## Results for crystals of two elements: degree of spin polarisation near the Fermi level, density of states near the Fermi level and maximum atomic spin moment

We have now completed PBEsol calculations in FLEUR MaX-R8.1 for 12 crystals of two elements, and the table below gives the resulting degree of spin polarisation near the Fermi level, density of states near the Fermi level and maximum atomic spin moment for each of them. All calculations start from structures that had previously been relaxed with PBE.

<table>
<tr><th>crystal</th><th>degree of spin polarisation (%)</th><th>DOS within 0.2 eV of the Fermi level (states/eV per atom)</th><th>max. spin moment of an atom (μB)</th></tr>
<tr><td>Fe3Ni5 (Pmm2)</td><td>64.08</td><td>1.0</td><td>2.7</td></tr>
<tr><td>Fe4Pt (I4/mmm)</td><td>61.39</td><td>0.9</td><td>2.8</td></tr>
<tr><td>MnNi (CsCl type)</td><td>59.32</td><td>0.8</td><td>3.4</td></tr>
<tr><td>Fe3Pt (Cu3Au type)</td><td>57.45</td><td>1.1</td><td>2.8</td></tr>
<tr><td>CoCu (P3m1)</td><td>55.31</td><td>0.8</td><td>1.7</td></tr>
<tr><td>MnFe2 (CdI2 type)</td><td>53.40</td><td>1.3</td><td>2.1</td></tr>
<tr><td>MnFe2 (Fmmm)</td><td>48.09</td><td>1.2</td><td>2.2</td></tr>
<tr><td>FeNi (P4mm)</td><td>46.31</td><td>0.8</td><td>2.7</td></tr>
<tr><td>Fe4Ni (I4/mmm)</td><td>20.07</td><td>0.8</td><td>2.5</td></tr>
<tr><td>Mn2Ru3 (Immm)</td><td>6.25</td><td>1.2</td><td>1.7</td></tr>
<tr><td>Mn3Sn (P6_3/mmc)</td><td>4.69</td><td>0.9</td><td>1.7</td></tr>
<tr><td>Co3Mo (P6_3/mmc)</td><td>1.90</td><td>0.9</td><td>0.3</td></tr>
</table>

In most cases, the crystals whose maximum atomic spin moment is larger are also those whose degree of spin polarisation near the Fermi level is higher. Against this trend, Fe4Ni combines a larger maximum atomic spin moment than CoCu (2.5 μB versus 1.7 μB) with a degree of spin polarisation near the Fermi level that is lower (20.07 % versus 55.31 %). A further exception appears in the comparison of MnNi with Fe3Ni5, where the larger maximum atomic spin moment belongs to MnNi (3.4 μB as opposed to 2.7 μB) even though the degree of spin polarisation near the Fermi level of MnNi, 59.32 %, is lower than that of Fe3Ni5, 64.08 %.